What follows are the calculated transverse speed of sound, estimated Vickers hardness and formation energy of 14 crystals of space group P31m. The method was PET-OMAD-S, and the program was UPET.

| crystal | transverse speed of sound (km/s) | estimated Vickers hardness (GPa) | formation energy (eV/atom) |
|---|---|---|---|
| Al6AsP2N3 | 3.86 | 6.9 | −0.64 |
| AlGa3In2Sb6 | 2.04 | 3.4 | −0.09 |
| GaIn5N6 | 2.90 | 8.7 | −0.10 |
| Al2GaIn3N6 | 3.43 | 10.4 | −0.51 |
| Ga6PN5 | 3.96 | 13.5 | −0.48 |
| Al5InP6 | 3.68 | 5.8 | −0.50 |
| In6Sb3AsP2 | 1.97 | 3.2 | −0.09 |
| GaIn5As6 | 2.14 | 3.8 | −0.21 |
| Al6As2PN3 | 3.31 | 5.7 | −0.59 |
| AlGa2In3As6 | 2.37 | 4.4 | −0.25 |
| GaIn5P6 | 2.59 | 4.8 | −0.23 |
| Al2Ga3InSb6 | 2.19 | 3.7 | −0.10 |
| SiGe6Sn5 | 2.20 | 4.0 | 0.04 |
| AlGa2In3P6 | 2.85 | 5.2 | −0.30 |

There is a clear tendency here. The estimated Vickers hardness is usually higher when the transverse speed of sound is higher. The tendency does not hold for Al6AsP2N3 and Al2GaIn3N6. Of the two, Al6AsP2N3 has the higher transverse speed of sound, at 3.86 km/s compared with 3.43 km/s. But its estimated Vickers hardness of 6.9 GPa is lower than the 10.4 GPa of Al2GaIn3N6. Al5InP6 and GaIn5N6 also go against the trend. Al5InP6 has the higher transverse speed of sound, at 3.68 km/s against 2.90 km/s. Yet its estimated Vickers hardness of 5.8 GPa is lower than the 8.7 GPa of GaIn5N6. The 5 crystals that contain nitrogen have a mean transverse speed of sound of 3.49 km/s. The others average 2.45 km/s. In GaIn5N6 2.90 km/s, GaIn5P6 2.59 km/s, GaIn5As6 2.14 km/s, a single element moves down its group. The transverse speed of sound drops steadily along the way.